For 14 crystals that contain iodine, we calculated the effective electron mass, density and effective hole mass with PBEsol, using VASP 6.6.1. The results are collected in the following table.

| crystal | structure | electron mass (mₑ) | density (g/cm³) | hole mass (mₑ) |
|---|---|---|---|---|
| Ca4IBr7 | Cm | 0.72 | 3.56 | 1.5 |
| CsCaI3 | Pnma | 0.71 | 4.33 | 0.8 |
| Ba2IBrF2 | P4mm | 0.49 | 5.36 | 1.0 |
| Na3LiICl3 | R3m | 0.38 | 2.78 | 0.6 |
| InTlAg2I4 | I422 | 0.38 | 6.85 | 0.4 |
| Rb4I3Br | Pm-3m | 0.34 | 3.56 | 1.1 |
| CsRbI2 | P-3m1 | 0.33 | 3.76 | 1.1 |
| Cs2Mg2I3Br2Cl | Pm | 0.29 | 4.13 | 0.8 |
| CsSr2AsI2 | P-6m2 | 0.26 | 4.46 | 0.8 |
| CsKAgBiI2Br4 | I-4m2 | 0.25 | 4.75 | 0.3 |
| CsPbI3 | I4/mcm | 0.17 | 5.08 | 0.2 |
| CsRbPb2I6 | P4/mmm | 0.15 | 4.76 | 0.1 |
| In3IBr2 | P-6m2 | 0.15 | 4.91 | 0.2 |
| RbPbI3 | cubic perovskite | 0.15 | 4.62 | 0.1 |

The effective electron mass is almost equal for Ca4IBr7 (0.72 mₑ) and CsCaI3 (0.71 mₑ). Their effective hole mass differs clearly, with 1.5 mₑ against 0.8 mₑ. In most cases, the crystal with the larger effective electron mass also has the larger effective hole mass. This does not hold for CsCaI3 and Rb4I3Br. The effective electron mass of CsCaI3 is larger (0.71 mₑ against 0.34 mₑ), but its effective hole mass of 0.8 mₑ is smaller than the 1.1 mₑ of Rb4I3Br. Averaged over the 3 crystals that contain lead, the effective hole mass is 0.1 mₑ. For the remaining crystals the mean is 0.8 mₑ.